**Lattice parameter c, mean nearest-neighbour distance and bulk modulus for a set of crystals of space group P4/mmm that contain sulfur**

For 7 crystals of space group P4/mmm that contain sulfur, lattice parameter c, mean nearest-neighbour distance and bulk modulus were calculated with SIESTA at the LDA level, and the results are collected below.

| crystal | c (Å) | mean nearest-neighbour distance (Å) | bulk modulus (GPa) |
|---|---|---|---|
| Ge2SeS | 5.48 | 2.74 | 72 |
| CdHgS2 | 5.39 | 2.70 | 92 |
| BaAlS2F | 3.96 | 2.38 | 85 |
| SrAlS2F | 3.79 | 2.32 | 92 |
| AlPbS2F | 3.74 | 2.31 | 98 |
| AlSnS2F | 3.69 | 2.29 | 99 |
| AlCdS2F | 3.59 | 2.24 | 107 |

In general, the mean nearest-neighbour distance is smaller where the bulk modulus is higher, with some exceptions. For CdHgS2 and BaAlS2F, things go the other way: CdHgS2 leads in bulk modulus with 92 GPa against 85 GPa, but its mean nearest-neighbour distance is larger, at 2.70 Å compared with 2.38 Å. The highest bulk modulus in the table belongs to AlCdS2F, at 107 GPa, and the lowest to Ge2SeS, at 72 GPa.